### Calculated band gap and effective electron mass of crystals that contain silver

The 6 crystals that contain silver in the table below were treated with r2SCAN in VASP, and their calculated band gap and effective electron mass are listed. Structural relaxation had been performed separately, using PBE, before the properties were calculated. Mean atomic masses were computed from the chemical formulae and do not depend on the calculations.

| crystal | structure | band gap (eV) | electron mass (mₑ) | mean atomic mass (u) |
|---|---|---|---|---|
| GaAgSeS | Pc | 0.85 | 0.12 | 72 |
| AgAu3S2 | C2/m | 0.48 | 0.30 | 127 |
| Ag2Si2O5 | P2 | 1.48 | 0.57 | 39 |
| CrAgMoBiO8 | I-4 | 1.51 | 1.78 | 49 |
| KLi2AgF4 | I-4 | 3.08 | 0.67 | 30 |
| AgMo2BiO8 | I-4 | 2.35 | 1.52 | 53 |

The largest band gap in the table is that of KLi2AgF4 (3.08 eV), and the smallest is that of AgAu3S2 (0.48 eV). The band gap broadly decreases as the mean atomic mass increases across the table. This tendency is not without exceptions. AgMo2BiO8 has a higher mean atomic mass than Ag2Si2O5 (53 u against 39 u), yet its band gap is larger (2.35 eV against 1.48 eV).